For 6 crystals of two elements, the table gives Fermi velocity and density of states near the Fermi level. The values come from r2SCAN calculations run in GPAW. Geometries come from a prior relaxation with PBE. The mean atomic mass is not a calculated result. It follows from the formula.

```
crystal	mean Fermi velocity (×10⁵ m/s)	mean atomic mass (u)	DOS within 0.2 eV of the Fermi level (states/eV per atom)
Li3In (I4/mmm)	8.32	33.9	0.4
NbMo (Imma)	6.87	94.4	0.6
AuSn (NiAs type)	11.84	157.8	0.3
YGa2 (P6/mmm)	6.80	76.1	0.4
RuMo (CsCl type)	4.75	98.5	1.2
NaIn2 (P6/mmm)	9.18	84.2	0.4
```

Of all entries, AuSn has the highest Fermi velocity (11.84 ×10⁵ m/s) and RuMo the lowest (4.75 ×10⁵ m/s). On the whole, density of states near the Fermi level runs against Fermi velocity: where the Fermi velocity is higher, the density of states near the Fermi level tends to be lower. The trend does not hold for NbMo and YGa2. Although the Fermi velocity of NbMo is higher (6.87 ×10⁵ m/s versus 6.80 ×10⁵ m/s), its density of states near the Fermi level is higher (0.6 states/eV per atom versus 0.4 states/eV per atom).